Films that contain tellurium compared by band gap, ionisation energy and electron affinity

Here we look at 12 films that contain tellurium. For each one, the band gap, ionisation energy and electron affinity were computed with MS2, using VASP, and the results are collected in the table. The structures used here were relaxed beforehand with PBE, another method.

| crystal | crystal structure | film | band gap (eV) | ionisation energy (eV) | electron affinity (eV) |
|---|---|---|---|---|---|
| NaScTeS(11-20) | R3m | 6.0 Å | 1.27 | 4.8 | 3.5 |
| Ge3TeSeS(010) | Cm | 10.0 Å | 0.75 | 5.1 | 4.3 |
| Cd3TeSe2(110) | – | 13 Å, Te at the surface | 1.10 | 5.4 | 4.3 |
| Cd2TeSe(11-20) | P3m1 | 9.1 Å | 1.72 | 5.7 | 4.0 |
| MgZnCd2Te4(010) | Cm | 11.5 Å | 1.85 | 5.5 | 3.7 |
| TeO2(010) | P2_12_12_1 | 10.2 Å | 3.03 | 6.0 | 3.0 |
| NaAuTe(11-20) | P6_3/mmc | 7.1 Å | 1.69 | 5.2 | 3.6 |
| GeTe(11-20) | R3m | 6.3 Å | 0.68 | 5.1 | 4.4 |
| MgTe(10-10) | NiAs type | 18.3 Å | 1.40 | 5.9 | 4.5 |
| GeSnTeSe(11-20) | R3m | 8.5 Å | 0.79 | 4.9 | 4.1 |
| Ge2TeS(010) | Cm | 4.0 Å | 1.17 | 5.2 | 4.0 |
| CdTe(110) | zinc blende | 11.7 Å | 1.49 | 5.4 | 3.9 |

For band gap, the table runs from 0.68 eV for GeTe(11-20) up to 3.03 eV for TeO2(010). Sort the rows by band gap and the ionisation energy mostly climbs along with it, so a larger band gap usually means a higher ionisation energy. Not every pair follows this rule. NaScTeS(11-20) has a larger band gap than Ge3TeSeS(010) (1.27 eV against 0.75 eV), yet its ionisation energy is lower: 4.8 eV against 5.1 eV. MgZnCd2Te4(010) and MgTe(10-10) break the trend as well: MgZnCd2Te4(010) has the larger band gap (1.85 eV against 1.40 eV), yet its ionisation energy of 5.5 eV is lower than the 5.9 eV of MgTe(10-10). Averaged over the 4 crystals that contain germanium, the band gap is 0.85 eV, compared with 1.69 eV for the remaining crystals.